Crystals of space group P-3m1 that contain tin compared by density and mean nearest-neighbour distance

Below are the density and mean nearest-neighbour distance of 11 crystals of space group P-3m1 that contain tin. The values are results of WC calculations carried out with SIESTA.

```
crystal    density (g/cm³)  mean nearest-neighbour distance (Å)
Li13Sn5              3.540                               2.7980
Sn3TeSe2             6.238                               3.0310
Cr4Sn2CN             7.707                               2.1982
BaAu2SnO4            7.907                               2.0847
Au2PtSnO4           10.727                               2.0965
SnSiO4               2.584                               1.7477
InCuSn2              7.343                               2.7532
CuAuSn2              9.988                               2.6810
AlAuSn2              8.298                               2.7498
ZnAu2SnO4            9.470                               2.0656
Au2SnPbO4            9.526                               2.0940
```

The mean nearest-neighbour distance ranges from 1.7477 Å for SnSiO4 to 3.0310 Å for Sn3TeSe2. Comparing the mean nearest-neighbour distance with the density for these crystals gives no clear relation. The mean nearest-neighbour distance of Li13Sn5 is 2.7980 Å and that of AlAuSn2 is 2.7498 Å, almost equal. Their densities differ clearly, 3.540 g/cm³ against 8.298 g/cm³.